# Point defects in crystals that contain selenium: defect formation energy and maximum shift of a host atom

The following table reports calculated defect formation energy and maximum shift of a host atom for 9 point defects in crystals that contain selenium. The calculations were made with PET-OMat-S, and UPET 0.3.1 was used throughout.

```
crystal    crystal structure                                                                       defect  defect formation energy (eV)  max. shift of a host atom (Å)
CdHgSeS                 P3m1                                            Li interstitial, cell of 37 atoms                        −1.172                          0.167
ZnCdSe2                  R3m  Cd-on-Zn antisite, +2% biaxial strain in the (0001) plane, cell of 28 atoms                         0.085                          0.154
MnSe2                   Pa-3                                             H interstitial, cell of 25 atoms                         0.790                          0.065
PbSe               rock salt                                             H interstitial, cell of 33 atoms                         1.143                          0.289
Cs2Ni3Se4               Fmmm                                            Ni interstitial, cell of 37 atoms                         1.657                          1.138
Pb2TeSe                 C2/m                                   Se vacancy (site 1 of 2), cell of 35 atoms                         2.095                          0.237
Pb4TeSe3                R-3m                                   Se vacancy (site 2 of 2), cell of 31 atoms                         2.207                          0.198
Al2Se3                    R3                                            Se interstitial, cell of 31 atoms                         2.468                          1.767
ZnSe                     R3m                                   Se vacancy (site 4 of 4), cell of 31 atoms                         3.352                          0.903
```

The values of maximum shift of a host atom lie between 0.065 Å, found for the H interstitial in MnSe2, and 1.767 Å, found for the Se interstitial in Al2Se3. Crystals with a higher defect formation energy tend, on the whole, to have a larger maximum shift of a host atom as well. Compare the H interstitial in MnSe2 and the Li interstitial in CdHgSeS: the defect formation energy is higher for the H interstitial in MnSe2 (0.790 eV against −1.172 eV), whereas the maximum shift of a host atom of the H interstitial in MnSe2 is smaller (0.065 Å against 0.167 Å). This does not follow the tendency.

All defects considered are neutral. Their energies are given for atoms exchanged with the pure elements.